Calculated density and mean nearest-neighbour distance of crystals of space group Fm-3m

This table contains calculated density and mean nearest-neighbour distance for 13 crystals of space group Fm-3m. Method: rSCAN. Program: VASP 6.6.1. Unlike the other quantities, the mean atomic mass requires no calculation beyond the formula. The calculations say nothing about whether all of these crystals can be prepared. Some are purely hypothetical.

| crystal | mean atomic mass (u) | density (g/cm³) | mean nearest-neighbour distance (Å) |
|---|---|---|---|
| ScB12 | 13 | 2.88 | 1.7674 |
| K2NbVO6 | 32 | 4.43 | 2.0788 |
| NaLaTi2O6 | 35 | 5.04 | 2.0987 |
| Fe2Co21B6 | 49 | 8.43 | 2.1023 |
| Sr2TiSnO6 | 44 | 5.75 | 2.1315 |
| Rb2NbSbO6 | 48 | 6.08 | 2.1804 |
| BaSrTa2O6 | 68 | 8.45 | 2.1999 |
| NaLaHf2O6 | 61 | 7.57 | 2.2040 |
| Rb2InAgF6 | 51 | 4.79 | 2.3199 |
| VMo3 | 85 | 9.39 | 2.6899 |
| Cs2SnCl6 | 66 | 3.49 | 2.7243 |
| Cs2SnBr6 | 96 | 4.35 | 2.9021 |
| Cs2NaYBr6 | 86 | 3.93 | 3.0316 |

Across the table, the mean nearest-neighbour distance ranges from 1.7674 Å for ScB12 to 3.0316 Å for Cs2NaYBr6. A higher mean atomic mass mostly goes with a larger mean nearest-neighbour distance in this set. The tendency does not hold in every case. Compare BaSrTa2O6 and Rb2InAgF6: the former has the higher mean atomic mass (68 u against 51 u), but its mean nearest-neighbour distance is smaller (2.1999 Å against 2.3199 Å).